**Table of mean nearest-neighbour distance and density for crystals that contain titanium**

For 10 crystals that contain titanium, the mean nearest-neighbour distance and density were calculated with PET-OMat-S, using UPET, and are collected in the table. Unlike the other columns, the mean atomic mass follows from the formula alone.

```
crystal      structure  mean atomic mass (u)  mean nearest-neighbour distance (Å)  density (g/cm³)
YTiGa           P4/nmm                  68.8                               2.8568            5.251
KLiTiN2          P-4m2                  24.4                               2.1494            2.600
Ti4Pd3PtGe4      P-43m                  83.0                               2.5806            7.790
Ti5Co11           P4mm                  55.5                               2.4764            7.710
TiMoSi2           Pmm2                  50.0                               2.6157            5.681
Ti2AlO4         spinel                  26.7                               1.8705            4.244
Ti2MoCN2          P3m1                  38.6                               2.1170            6.442
Ti2VMoN2          Imm2                  45.1                               2.0006            6.193
TiAlNi2        Heusler                  48.1                               2.5489            6.260
TiVO4             C2/c                  27.1                               1.9337            4.290
```

Where the density is higher, the mean atomic mass is usually higher too. An exception is seen for Ti2MoCN2 and YTiGa: Ti2MoCN2 has the higher density of the two (6.442 g/cm³ against 5.251 g/cm³), yet its mean atomic mass is lower (38.6 u against 68.8 u). Density is mean atomic mass divided by volume per atom. For YTiGa, the volume per atom is 21.768 Å³, against 9.954 Å³ for Ti2MoCN2, and this difference outweighs the heavier atoms of YTiGa. YTiGa is therefore the less dense. Values of mean atomic mass of 83.0 u for Ti4Pd3PtGe4 and 55.5 u for Ti5Co11 are found, despite nearly equal values of density of 7.790 g/cm³ and 7.710 g/cm³. The highest density in the table is found for Ti4Pd3PtGe4 (7.790 g/cm³), the lowest for KLiTiN2 (2.600 g/cm³).